For 11 crystals of space group P-4m2 we collect here the estimated Vickers hardness, volume per atom and density, obtained from calculations with PET-MAD-S 1.6+D3(BJ) in UPET 0.3.1.

```
crystal    estimated Vickers hardness (GPa)  volume per atom (Å³)  density (g/cm³)
B2PN                                   31.1                  8.53            3.243
Al2SbAs                                 5.0                 25.73            4.044
GaInP2                                  6.0                 22.54            4.539
GaIn5P6                                 5.0                 24.40            4.705
GaIn2As2P                               4.9                 25.18            5.278
In4SbAsP2                               3.8                 28.10            5.303
In2SbP                                  3.6                 29.59            5.365
GaBN2                                  27.1                  8.29            5.434
GaInAs2                                 4.8                 25.16            5.516
GaInSb2                                 3.6                 31.37            5.664
GaIn5Sb6                                3.4                 33.39            5.695
```

Of the crystals in the table, B2PN has the highest estimated Vickers hardness, at 31.1 GPa, and GaIn5Sb6 the lowest, at 3.4 GPa. Crystals with a larger volume per atom mostly show a lower estimated Vickers hardness, even if a few do not follow this pattern.

A counterexample is provided by Al2SbAs and GaInAs2. With a volume per atom of 25.73 Å³, Al2SbAs lies above GaInAs2 at 25.16 Å³, but its estimated Vickers hardness, at 5.0 GPa, is higher than the 4.8 GPa found for GaInAs2. Along GaInP2 6.0 GPa, GaInAs2 4.8 GPa, GaInSb2 3.6 GPa, in which one element descends its group of the periodic table, the estimated Vickers hardness goes down with every step. The 8 crystals that contain indium have a mean estimated Vickers hardness of 4.4 GPa, the others one of 21.1 GPa.